Below are 14 crystals with the rock-salt structure with their transverse speed of sound, formation energy and lattice parameter a, each calculated with r2SCAN using VASP.

| crystal | transverse speed of sound (km/s) | formation energy (eV/atom) | a (Å) |
|---|---|---|---|
| ScN | 6.27 | −2.22 | 4.510 |
| SrTe | 2.18 | −2.04 | 6.712 |
| YP | 3.83 | −1.89 | 5.682 |
| LaAs | 2.72 | −1.86 | 6.197 |
| YAs | 3.23 | −1.84 | 5.825 |
| ThN | 2.78 | −1.79 | 5.169 |
| LiI | 1.83 | −1.50 | 5.995 |
| ZrC | 5.12 | −1.07 | 4.713 |
| VC | 6.27 | −0.59 | 4.149 |
| InS | 1.43 | −0.54 | 5.635 |
| GaP | 2.79 | −0.02 | 5.117 |
| GeTe | 2.68 | 0.00 | 5.972 |
| MoC | 4.46 | 0.10 | 4.362 |
| GeC | 4.34 | 1.24 | 4.347 |

The lattice parameter a hardly differs between YP and InS, at 5.682 Å and 5.635 Å, while the transverse speed of sound differs clearly, at 3.83 km/s and 1.43 km/s. As a rule, the transverse speed of sound is lower where the lattice parameter a is larger, with some exceptions. Against the trend, the transverse speed of sound of LaAs is higher than that of InS, 2.72 km/s against 1.43 km/s, although its lattice parameter a is larger, 6.197 Å against 5.635 Å. ScN and GeC also break the tendency. The lattice parameter a of ScN is larger (4.510 Å against 4.347 Å), but its transverse speed of sound is higher, at 6.27 km/s against 4.34 km/s. A mean transverse speed of sound of 5.05 km/s holds for the 4 crystals that contain carbon, against 2.97 km/s for the rest.